Here we turn to 9 crystals that contain zinc. Their band gaps, as calculated with PW91 in FLEUR, are listed in the table that follows. All crystal structures had first been relaxed with PBEsol, and the calculations were then carried out on those structures. Unlike the other columns, the mean atomic mass is not calculated but simply read off from the formula.

```
crystal  structure  band gap (eV)  mean atomic mass (u)
ZnSiN2         R3m           0.77                 30.37
YZn5        P6/mmm           0.00                 69.30
SrZn5       P6/mmm           0.00                 69.09
Mg3ZnO4       Cmmm           3.46                 25.29
ZnSnTe2       R-3m           0.00                109.82
NaZnAs      P4/nmm           0.48                 54.43
MgZnO2      Pmc2_1           2.17                 30.42
MgZnO2        P3m1           1.83                 30.42
MgZnTe2        R3m           1.36                 86.22
```

With 30.37 u and 30.42 u, ZnSiN2 and MgZnO2 (Pmc2_1) hardly differ in mean atomic mass, and yet the band gap of ZnSiN2, 0.77 eV, is clearly distinct from that of MgZnO2 (Pmc2_1), 2.17 eV. We can see a general tendency here: where the mean atomic mass is higher, the band gap is mostly smaller. MgZnTe2 is one case that doesn't fit. Its mean atomic mass of 86.22 u is higher than the 69.09 u of SrZn5. Its band gap of 1.36 eV is larger than the 0.00 eV of SrZn5. The 3 crystals that contain oxygen have a mean band gap of 2.49 eV, while the remaining ones average 0.43 eV.